## Mean nearest-neighbour distance and band gap for a set of crystals of space group R-3c that contain fluorine

Calculations with r2SCAN, performed in VASP, provide the mean nearest-neighbour distance and band gap of the 8 crystals of space group R-3c that contain fluorine gathered in the following table.

```
crystal    mean nearest-neighbour distance (Å)  band gap (eV)
KBe2BO3F2                               1.5904           6.98
AlF3                                    1.8007           9.10
NiF3                                    1.8599           0.00
CoF3                                    1.9055           0.00
CrF3                                    1.9134           2.26
PdF3                                    2.0095           0.00
ScF3                                    2.0217           7.00
InF3                                    2.0825           5.07
```

There is no evident connection here between the mean nearest-neighbour distance and the band gap. Consider PdF3 and ScF3: their mean nearest-neighbour distances nearly coincide (2.0095 Å and 2.0217 Å), whereas the band gap is 0.00 eV for the former and 7.00 eV for the latter.